**Crystals that contain bismuth compared by Poisson's ratio, elastic constant C44, elastic constant C11 and elastic constant C13**

For 9 crystals that contain bismuth we calculated Poisson's ratio, elastic constant C44, elastic constant C11 and elastic constant C13 with PET-MAD-S 1.6, using UPET, and collected the results in the table.

```
crystal	structure	Poisson's ratio	C44 (GPa)	C11 (GPa)	C13 (GPa)
BaLiBi	P-6m2	0.19	16.0	55.5	9
RbZnBi	P4/nmm	0.24	10.2	40.0	12
Al2InBi3	P3m1	0.27	19.4	77.6	22
AlGa3Bi2As2	P3m1	0.26	25.9	94.9	23
LiIn2BiSe2	I-4m2	0.29	22.4	62.8	26
HgGeBi2	P3m1	0.41	7.4	53.4	27
In3Au7Sn2Bi3	P3m1	0.47	7.9	74.6	60
CuPd2Bi	P-6m2	0.44	34.7	114.1	92
InBiN2	P4/mmm	0.27	84.7	261.0	96
```

The elastic constant C11 ranges from 40.0 GPa for RbZnBi up to 261.0 GPa for InBiN2. There is a tendency for the elastic constant C44 to be higher in crystals whose elastic constant C11 is higher. In3Au7Sn2Bi3 and BaLiBi go against this. The elastic constant C11 is 74.6 GPa for In3Au7Sn2Bi3 and 55.5 GPa for BaLiBi, while the elastic constant C44 is 7.9 GPa for In3Au7Sn2Bi3 and 16.0 GPa for BaLiBi, so In3Au7Sn2Bi3 has the lower elastic constant C44 despite its higher elastic constant C11.